Mean nearest-neighbour distance and surface energy of films with (110) faces

This table covers mean nearest-neighbour distance and surface energy for 8 films with (110) faces. The numbers come from calculations. They were run in UPET with PET-MAD-S 1.6+D3(BJ).

```
crystal       crystal structure    film  mean nearest-neighbour distance (Å)  surface energy (J/m²)
InN(110)            zinc blende  10.6 Å                               2.1147                    1.7
GaP(110)            zinc blende   5.8 Å                               2.3249                    1.1
TiO2(110)              P4_2/mnm  16.1 Å                               1.8868                    1.1
BaSrSi4(110)             C222_1   6.7 Å                               2.6224                    1.0
BeS(110)            zinc blende  15.5 Å                               2.0699                    0.9
BaO2(110)                I4/mmm  16.0 Å                               1.8742                    0.6
KF(110)               rock salt   5.6 Å                               2.6051                    0.6
GaCuSe2(110)              I-42d   7.9 Å                               2.3564                    0.6
```

BaSrSi4(110) has the largest mean nearest-neighbour distance in the table, at 2.6224 Å. BaO2(110) has the smallest, at 1.8742 Å. There is no clear trend between the surface energy and the mean nearest-neighbour distance. High and low values are mixed.